For 10 point defects in crystals that contain sodium, the maximum atomic spin moment and gap between filled and empty levels given here were calculated with PBE0@PBE, using GPAW. The calculations start from structures that had already been relaxed at the PBEsol level.

```
crystal	crystal structure	defect	max. spin moment of an atom (μB)	gap between filled and empty levels (eV)
Na3SbO3	I-43m	Li interstitial, cell of 29 atoms	0.0	1.160
NaBH4	P4_2/nmc	H vacancy, cell of 23 atoms	0.1	3.264
Na2Zn2S3	P2_1/c	Pb-doped, cell of 28 atoms	0.2	1.749
K2Na3F5	R-3m	H interstitial, cell of 31 atoms	0.3	5.228
Na3NO3	I4cm	8.33% F	0.3	2.803
NaH3SO5	Cc	10% N	0.3	5.271
NaCl	Immm	Te-doped, +0.75% biaxial strain in the (110) plane, cell of 32 atoms	0.3	2.035
NaHO	Pbcm	H vacancy, cell of 23 atoms	0.5	3.119
NaClO4	Cmcm	Cl vacancy, cell of 35 atoms	0.5	2.123
NaTaGeO5	C2/c	Ta vacancy, cell of 31 atoms	0.7	2.429
```

The largest maximum atomic spin moment in the table belongs to the Ta vacancy in NaTaGeO5 (0.7 μB), the smallest to the Li interstitial in Na3SbO3 (0.0 μB). For this set of crystals, knowing the gap between filled and empty levels gives little indication of the maximum atomic spin moment.